Computed effective electron mass, density and effective hole mass for a set of crystals of space group Cm

Here you find 17 crystals of space group Cm with their effective electron mass, density and effective hole mass, each calculated with PBEsol in VASP 6.6.1.

```
crystal,electron mass (mₑ),density (g/cm³),hole mass (mₑ)
Rb2BrClO6,0.84,3.6,2.32
YSc4Ga2N7,0.42,5.3,0.66
Sc3AlGa3N7,0.42,5.5,0.44
Y3Sc2In3N8,0.38,6.5,0.51
AlInB2N4,0.29,4.5,0.95
Mg2GeS2O2,0.29,3.4,0.58
LuGa3O6,0.27,6.9,0.99
Mg3Cd3SeS5,0.18,3.7,0.47
MgZnSe2,0.14,4.2,0.36
MgCd2HgS4,0.13,4.9,0.32
Al2In3N5,0.11,5.9,0.88
Ga6SbAsP4,0.09,4.7,0.15
Al3In3As4P2,0.07,4.4,0.16
Ga3InSbP3,0.07,4.8,0.12
MgCd2HgTe4,0.06,5.8,0.16
Al3In2SbAs4,0.06,4.7,0.13
AlGaIn4As3P3,0.04,4.9,0.09
```

You can see a tendency for the effective hole mass to be larger where the effective electron mass is larger. Sc3AlGa3N7 and Al2In3N5 go against the tendency. The effective electron mass of Sc3AlGa3N7 is larger (0.42 mₑ, compared with 0.11 mₑ), and still its effective hole mass is smaller: 0.44 mₑ compared with 0.88 mₑ. YSc4Ga2N7 and LuGa3O6 also break the trend: YSc4Ga2N7 has the larger effective electron mass (0.42 mₑ against 0.27 mₑ), yet its effective hole mass is smaller (0.66 mₑ against 0.99 mₑ). Of all entries, Rb2BrClO6 shows the largest effective hole mass (2.32 mₑ) and AlGaIn4As3P3 the smallest (0.09 mₑ). Split the table into the 3 crystals that contain oxygen and the rest. The mean effective hole mass is 1.30 mₑ in the first group and 0.39 mₑ in the second.